# Table of mean nearest-neighbour distance and band gap for sheets that contain selenium

This exercise uses calculated data for 7 sheets that contain selenium. The table gives mean nearest-neighbour distance and band gap, obtained with PBE+D3(BJ) in SIESTA.

```
crystal            form  mean nearest-neighbour distance (Å)  band gap (eV)
BiSbTeSe2      2 layers                               2.9347          0.613
InSbTe2Se  single layer                               2.9525          0.588
Sn3Se5S        2 layers                               2.6970          0.753
GaSe           3 layers                               2.4820          1.205
Bi3SbSe6   single layer                               2.8883          0.881
BiSbTe2Se  single layer                               3.0378          0.837
GeSeS          3 layers                               2.5063          0.000
```

Plotting the band gap against the mean nearest-neighbour distance would give a scattered picture. In this table the two show no clear connection. The largest band gap in the table belongs to GaSe, at 1.205 eV. The smallest belongs to GeSeS, at 0.000 eV.